**The density and mean nearest-neighbour distance of crystals that contain sulfur**

None of the numbers in this table were measured. They are the density and mean nearest-neighbour distance of 15 crystals that contain sulfur, computed with CHGNet 0.3.0 in the chgnet package. Unlike the other columns, the mean atomic mass requires no calculation of the crystal. The formula alone fixes it.

```
crystal     structure  mean atomic mass (u)  density (g/cm³)  mean nearest-neighbour distance (Å)
Ba2ZrVS6        P-3m1                  60.9             4.05                                2.583
Al2S3            R-3c                  30.0             2.87                                2.389
Mg2Cd3S5        I-4m2                  54.6             3.63                                2.513
V3S4           P6_3/m                  40.2             4.01                                2.328
Sn2SeS           Pmm2                  87.1             5.45                                2.891
CdS         rock salt                  72.2             5.76                                2.752
La8Se3S3N4         Pm                  83.4             5.34                                2.593
ZnCuAgSnS4        I-4                  60.5             4.59                                2.370
Pb2SeS         P4/mmm                 131.4             7.64                                3.038
NbCrS2O10          P4                  26.4             3.70                                1.581
VS               Pnma                  41.5             5.10                                2.302
Fe2S3            R-3c                  41.6             4.98                                2.207
LaSO             Cmce                  62.3             5.29                                2.305
Na2S         P6_3/mmc                  26.0             2.11                                2.866
Cd8SeS7          P2/m                  75.2             5.81                                2.664
```

There is a general tendency in the table for a higher density to go along with a higher mean atomic mass. The tendency does not hold everywhere. Compared with Ba2ZrVS6, VS has a higher density (5.10 g/cm³ against 4.05 g/cm³) but a lower mean atomic mass (41.5 u against 60.9 u). The atoms of Ba2ZrVS6 are heavier than those of VS, yet Ba2ZrVS6 is still the less dense crystal. This is because its atoms are more spread out, with a volume per atom of 24.978 Å³ against 13.503 Å³. Likewise, when V3S4 is compared with Mg2Cd3S5, the density is higher for V3S4 (4.01 g/cm³, against 3.63 g/cm³ for Mg2Cd3S5), but the mean atomic mass of V3S4 is lower than that of Mg2Cd3S5, with 40.2 u against 54.6 u. Why is Mg2Cd3S5 less dense than V3S4 despite its heavier atoms? The difference in volume per atom, 24.975 Å³ against 16.625 Å³, accounts for it fully.